This table covers 7 films with (0001) faces. Their mean nearest-neighbour distance and work function were obtained from calculations with PBEsol in VASP 6.6.1.

```
crystal,crystal structure,film,mean nearest-neighbour distance (Å),work function (eV)
Ag3Au2Pt3(0001),–,"9 Å, Pt at the surface",2.813,5.61
PtRu2(0001),–,"13 Å, Pt at the surface",2.623,5.57
NiPtRh(0001),–,"13 Å, Rh at the surface",2.536,5.24
Zn(0001),hcp,16.8 Å,2.612,4.34
Al(0001),P6_3/mmc,4.7 Å,2.834,4.20
Mg3Sc2Cd3(0001),–,"10 Å, Mg at the surface",2.990,3.84
Ce2O3(0001),P-3m1,5.9 Å,2.356,2.63
```

Of all entries, the largest work function belongs to Ag3Au2Pt3(0001) (5.61 eV) and the smallest work function to Ce2O3(0001) (2.63 eV). Across the table, the mean nearest-neighbour distance and the work function vary without a recognizable connection. The mean nearest-neighbour distance hardly distinguishes PtRu2(0001) from Zn(0001), at 2.623 Å and 2.612 Å, whereas the work function differs clearly: 5.57 eV against 4.34 eV.